This table records the calculated formation energy and density for 10 crystals that contain sulfur. All calculations were done with PBE+D3 in VASP.

| crystal | structure | formation energy (eV/atom) | density (g/cm³) |
|---|---|---|---|
| GaInS2 | P6_3mc | -0.63 | 4.257 |
| BaBiS2F | P4/nmm | -1.84 | 5.717 |
| SrBiS2F | P4/nmm | -1.88 | 5.512 |
| In4Te2SeS | P3m1 | -0.42 | 5.292 |
| Cu2ZnSnS4 | I-42m | -0.54 | 4.606 |
| Al4Se3S | P3m1 | -0.76 | 3.212 |
| Al4TeSeS2 | P3m1 | -0.68 | 3.151 |
| Zn2SeS | P-4m2 | -0.78 | 4.764 |
| Na2S3 | Cmc2_1 | -0.80 | 2.254 |
| Cu2ZnSnS4 | I-4 | -0.54 | 4.605 |

The highest density in the table was found for BaBiS2F (5.717 g/cm³), the lowest density for Na2S3 (2.254 g/cm³). Comparing the formation energy with the density gave no clear pattern for the crystals in the table.